### Calculated mean nearest-neighbour distance and surface energy of films with (010) faces

In this exercise we work with 13 films with (010) faces, whose mean nearest-neighbour distance and surface energy were computed at the PET-MAD-S 1.6+D3(BJ) level in UPET.

```
crystal          crystal structure    film  mean nearest-neighbour distance (Å)  surface energy (J/m²)
Si2GeN4(010)                P2_1/m   4.4 Å                                1.689                   3.04
Y2ScAlN4(010)                 C2/m   4.9 Å                                2.088                   2.73
Lu2YN3(010)                   Immm   4.8 Å                                2.251                   1.55
ZrHfO4(010)                 P2_1/m   3.4 Å                                1.966                   1.35
LaNbO4(010)                   C2/c  11.4 Å                                1.949                   1.18
Al2In2AsN3(010)                 Cm   8.8 Å                                1.993                   1.07
CaC2(010)                     C2/c   4.1 Å                                1.640                   0.97
Al5SbAs3P(010)                Imm2   6.1 Å                                2.430                   0.96
BaGa2As2(010)               P2_1/c   5.1 Å                                2.566                   0.82
AlGa2As3(010)               Cmc2_1  10.4 Å                                2.409                   0.80
AlGa2Sb2As(010)               Imm2   6.4 Å                                2.540                   0.77
Zn3TeSeS(010)                   Cm   4.1 Å                                2.331                   0.46
CsGeBr2Cl(010)                  Cm  12.0 Å                                2.689                   0.17
```

Reading down the column, Si2GeN4(010) has the highest surface energy, 3.04 J/m², and CsGeBr2Cl(010) the lowest, 0.17 J/m². As a rule, though not without exceptions, a larger mean nearest-neighbour distance goes with a lower surface energy in this table. Y2ScAlN4(010) runs against this trend. Its mean nearest-neighbour distance is larger than that of CaC2(010) (2.088 Å against 1.640 Å), yet its surface energy is higher (2.73 J/m² against 0.97 J/m²). Splitting the table helps. For the 4 crystals that contain nitrogen, the mean surface energy is 2.10 J/m², and for the remaining ones it is 0.83 J/m².